The table below lists 11 crystals that contain barium together with their formation energy and maximum atomic spin moment, all of which were calculated with PBE+U in VASP.

```
crystal,structure,formation energy (eV/atom),max. spin moment of an atom (μB)
Ba2SrV2O7,I4/mmm,-2.943,1.0
Ba3VO5,I4/mcm,-2.933,0.9
BaLa2Fe2O7,I4/mmm,-2.910,4.2
Ba3TiCr2O9,P6_3/mmc,-2.901,2.1
Ba2NiWO6,Fm-3m,-2.613,1.8
Ba3VRhO6,C2/c,-2.567,1.9
Ba5Mn2BiO10,I4/mmm,-2.516,3.7
BaMnO3,R3m,-2.505,3.1
Ba2MnInO5,Ima2,-2.466,3.9
Ba3VRh2O9,P6_3/mmc,-2.381,0.3
Ba2CoBiO6,I4/mmm,-2.119,2.9
```

Of all the crystals in the table, Ba2CoBiO6 has the highest formation energy, at −2.119 eV/atom, whereas Ba2SrV2O7 has the lowest formation energy, at −2.943 eV/atom. For this set of crystals, the maximum atomic spin moment and the formation energy vary largely independently of one another.